## Ionisation energy, electron affinity, band gap and mean nearest-neighbour distance for a set of films that contain sulfur

The table below lists the ionisation energy, electron affinity, band gap and mean nearest-neighbour distance of 11 films that contain sulfur, calculated with PBEsol in Quantum ESPRESSO 7.5.

| crystal | crystal structure | film | ionisation energy (eV) | electron affinity (eV) | band gap (eV) | mean nearest-neighbour distance (Å) |
|---|---|---|---|---|---|---|
| MgS(110) | rock salt | 11.0 Å | 5.1 | 3.36 | 1.76 | 2.49 |
| Pb4TeSe2S(100) | C2/m | 7.1 Å | 5.2 | 4.94 | 0.21 | 2.84 |
| InCd2CuS4(100) | I-42m | 5.6 Å | 5.0 | 3.86 | 1.13 | 2.37 |
| GaBSO2(010) | Ima2 | 9.0 Å | 6.3 | 5.17 | 1.11 | 1.65 |
| Cs2S3(100) | Cmc2_1 | 11.4 Å | 4.3 | 2.83 | 1.47 | 2.59 |
| CdZnS2(110) | I-42d | 7.9 Å | 6.0 | 4.06 | 1.97 | 2.33 |
| CdHgSeS(11-20) | R3m | 6.4 Å | 5.6 | 4.47 | 1.08 | 2.52 |
| Cd3SeS2(010) | Imm2 | 12.6 Å | 5.8 | 4.56 | 1.21 | 2.50 |
| CsSO2F(010) | Pnma | 6.3 Å | 6.4 | 1.96 | 4.41 | 1.86 |
| Pb4TeSeS2(100) | C2/m | 14.0 Å | 5.4 | 4.29 | 1.08 | 2.83 |
| Sc2SeSO(11-20) | P6_3mc | 3.6 Å | 5.9 | 4.00 | 1.94 | 2.23 |

The mean nearest-neighbour distance ranges from 1.65 Å for GaBSO2(010) to 2.84 Å for Pb4TeSe2S(100). On the whole, the ionisation energy tends to be lower where the mean nearest-neighbour distance is larger.

CdHgSeS(11-20) and InCd2CuS4(100) go against this. The mean nearest-neighbour distance of CdHgSeS(11-20) is larger (2.52 Å against 2.37 Å), but its ionisation energy is higher than that of InCd2CuS4(100) (5.6 eV against 5.0 eV). A further case is Pb4TeSe2S(100) compared with Cs2S3(100). Their mean nearest-neighbour distance values are 2.84 Å and 2.59 Å, so the larger mean nearest-neighbour distance belongs to Pb4TeSe2S(100), while their ionisation energy values are 5.2 eV and 4.3 eV, which means the ionisation energy of Pb4TeSe2S(100) is higher.